### Results for crystals of space group P2/m: formation energy and volume per atom

We calculated the formation energy and volume per atom of 8 crystals of space group P2/m with MACE-MPA-0 in MACE and give the results in the table.

```
crystal	formation energy (eV/atom)	volume per atom (Å³)
InCdS2Cl	-0.5912	25.130
Pb4TeSeO2	-0.6601	24.603
ZrNb5	0.0338	18.981
TaNbW2	-0.0582	17.000
AgW3	0.4570	16.119
Al3In3Ni4	-0.3492	16.000
Al6Co2RhRu3	-0.7195	12.997
ScGa2InN4	-0.4003	10.973
```

The highest formation energy in the set belongs to AgW3 at 0.4570 eV/atom, the lowest to Al6Co2RhRu3 at -0.7195 eV/atom. Sorted by formation energy, the crystals show no clear pattern in their volumes per atom.